# Bulk modulus and density of crystals that contain cadmium

Listed are 10 crystals that contain cadmium. For each, bulk modulus and density were calculated with PBE, using VASP. Whether each crystal can be synthesised is not determined by calculations of this kind, and some of them are hypothetical.

| crystal | bulk modulus (GPa) | density (g/cm³) |
|---|---|---|
| BeCd2Se2S (Imm2) | 55 | 4.94 |
| LiCd3 (Cu3Au type) | 39 | 6.84 |
| Zn2CdS3 (P3m1) | 62 | 4.25 |
| Li2CdCl4 (spinel) | 30 | 2.85 |
| Cd4Te2SeS (Pm) | 40 | 5.30 |
| LiCdF3 (cubic perovskite) | 57 | 3.40 |
| MnCdTe2 (R3m) | 37 | 5.15 |
| Cd3Te2S (I-4m2) | 40 | 5.30 |
| ZnCdHgTe3 (P3m1) | 36 | 6.17 |
| MgCdTe2 (R3m) | 35 | 4.60 |

Bulk modulus and density show no clear relation in this table. For the 5 entries that contain tellurium, the mean bulk modulus is 38 GPa. It is 49 GPa for all other entries. The largest value of bulk modulus belongs to Zn2CdS3 (62 GPa), the smallest to Li2CdCl4 (30 GPa).